Computed ionisation energy and band gap of films with (110) faces

We calculate the ionisation energy and band gap of 8 films with (110) faces with WC in GPAW and collect the values in the table below. The structures come from a prior relaxation with r2SCAN.

\begin{tabular}{lrrrr}
\hline
crystal & crystal structure & film & ionisation energy (eV) & band gap (eV) \\
\hline
BeS(110) & zinc blende & 15.5 Å & 6.44 & 4.2 \\
PbSe(110) & rock salt & 8.6 Å & 4.51 & 1.1 \\
Ga2InP3(110) & Cmc2\_1 & 3.9 Å & 5.73 & 2.2 \\
Si(110) & Ia-3 & 9.3 Å, H-capped & 4.51 & 0.6 \\
CsTlICl(110) & P4mm & 13.7 Å & 5.01 & 3.0 \\
GaCuS2(110) & I-42d & 7.5 Å & 5.38 & 1.5 \\
GaAs(110) & zinc blende & 10.1 Å & 4.94 & 0.7 \\
LiSi2N3(110) & Cmc2\_1 & 13.8 Å & 5.47 & 3.7 \\
\hline
\end{tabular}

A larger band gap tends to go with a higher ionisation energy. PbSe(110) and GaAs(110) go against this tendency: PbSe(110) has the larger band gap (1.1 eV against 0.7 eV), yet its ionisation energy is lower (4.51 eV against 4.94 eV). The band gap ranges from 0.6 eV for Si(110) to 4.2 eV for BeS(110).